## Crystals that contain platinum: density, bulk modulus and formation energy

Calculations with optB88-vdW in CP2K 2026.2 supply the density, bulk modulus and formation energy of 8 crystals that contain platinum, and these values make up the table below. Unlike the other columns, the mean atomic mass is not calculated but obtained from the formula of each crystal.

| crystal | structure | density (g/cm³) | bulk modulus (GPa) | mean atomic mass (u) | formation energy (eV/atom) |
|---|---|---|---|---|---|
| ScPt3 | Cu3Au type | 16.26 | 201.7 | 157.5 | −1.106 |
| Pt2BrN | P-4m2 | 11.67 | 114.4 | 121.0 | 0.364 |
| Pt4Si3Ge5 | P-43m | 9.26 | 112.4 | 102.3 | −0.236 |
| PtS2 | CdI2 type | 7.63 | 53.7 | 86.4 | −0.584 |
| Pt4Se5S3 | P3m1 | 8.46 | 47.0 | 105.9 | −0.428 |
| PtSnTe4 | P-3m1 | 7.71 | 44.4 | 137.4 | −0.207 |
| HfPtS4 | P2/m | 6.68 | 39.9 | 83.6 | −1.106 |
| HfPtSe2S2 | Pm | 7.45 | 39.9 | 99.3 | −1.007 |

In most cases, the crystals whose bulk modulus is higher are also those whose density is higher. The tendency does not hold in every case. Compare PtS2 and Pt4Se5S3: the former has the higher bulk modulus (53.7 GPa against 47.0 GPa), but its density is lower (7.63 g/cm³ against 8.46 g/cm³). Among these crystals, ScPt3 has the highest density and HfPtS4 the lowest.